### Crystals that contain nickel: calculated degree of spin polarisation near the Fermi level and density of states near the Fermi level

The following values of degree of spin polarisation near the Fermi level and density of states near the Fermi level were obtained from PBE calculations in VASP 6.6.1 for 16 crystals that contain nickel. All calculations use crystal structures that had previously been relaxed with PBEsol. The mean atomic mass is not a result of the calculations, but follows directly from the formula.

```
crystal,structure,degree of spin polarisation (%),DOS within 0.2 eV of the Fermi level (states/eV per atom),mean atomic mass (u)
La2ZrNiO6,P4/mmm,12.8,0.176,52.4
Ba2Ni2S2OF2,I4/mmm,40.7,0.534,56.7
BeCoNiGe,F-43m,20.3,0.584,49.8
FeCoNiPt,Pmmm,43.4,0.675,92.1
FeNi2,I4/mmm,52.0,0.808,57.7
Co3NiCu3Hg,P-6m2,57.9,0.878,78.3
CoNiCu,I4mm,64.5,0.884,60.4
Fe4CoNi,Pm,41.2,0.884,56.8
Fe2Ni3Pt3,P4mm,58.3,0.895,109.1
Al3Co3Ni2,P4mm,48.9,0.915,46.9
AlNi6Au,P4/mmm,46.3,1.130,72.0
AlCoNi6,P4/mmm,60.8,1.133,54.8
Co2Ni3Cu3,P-4m2,70.4,1.190,60.6
NiPd,I4_1/amd,79.3,1.539,82.6
Ni5Pd2Pt,P4/mmm,72.6,1.555,87.7
Ni2Pd,P-3m1,76.5,1.621,74.6
```

The table shows a tendency for the density of states near the Fermi level to be higher in crystals whose degree of spin polarisation near the Fermi level is higher. The tendency does not hold for every pair. For CoNiCu, the degree of spin polarisation near the Fermi level is higher than for AlNi6Au (64.5 % and 46.3 %), but the density of states near the Fermi level is lower (0.884 states/eV per atom and 1.130 states/eV per atom).

The degree of spin polarisation near the Fermi level ranges from 12.8 % for La2ZrNiO6 to 79.3 % for NiPd. Separating the 3 crystals that contain palladium from the rest gives a mean degree of spin polarisation near the Fermi level of 76.1 % for the former and 47.5 % for the latter.